So we have 16 crystals of space group P6/mmm that contain boron. For each, the table shows the formation energy and net spin moment per atom outside the frozen 4f shells, calculated with PBE. The code was VASP.

\begin{tabular}{lrr}
\hline
crystal & formation energy (eV/atom) & net moment per atom, without frozen 4f (μB) \\
\hline
Pr5Mn19B2C4 & 0.072 & 0.99 \\
Pr2Mn9B2C4 & 0.011 & 0.80 \\
HoV4B & -0.014 & 0.00 \\
Nd3Mn11B4 & -0.118 & 0.69 \\
Sm2Lu3Fe19B6 & -0.267 & 1.12 \\
HoCo4B & -0.313 & 0.63 \\
HoFeCo3B & -0.337 & 0.76 \\
ErFeCo3B & -0.344 & 0.76 \\
Sm2Co7B3 & -0.345 & 0.31 \\
Dy3Co11B4 & -0.373 & 0.38 \\
TmVNi3B & -0.380 & 0.00 \\
Tb2Co7B3 & -0.395 & 0.31 \\
PrNi4B & -0.405 & 0.00 \\
Tm3Ni13B2 & -0.451 & 0.09 \\
LaDyNi8B2 & -0.477 & 0.00 \\
DyNi4B & -0.501 & 0.00 \\
\hline
\end{tabular}

Put the net spin moment per atom outside the frozen 4f shells next to the formation energy. Mostly, when one goes up, so does the other. Here's an exception. The net spin moment per atom outside the frozen 4f shells of Dy3Co11B4, 0.38 μB, is larger than the 0.00 μB of HoV4B. Even so, the formation energy of Dy3Co11B4 is lower: −0.373 eV/atom, where HoV4B has −0.014 eV/atom. The formation energy runs from −0.501 eV/atom for DyNi4B up to 0.072 eV/atom for Pr5Mn19B2C4. Mean formation energy: −0.012 eV/atom for the 3 crystals that contain manganese, −0.354 eV/atom for the others.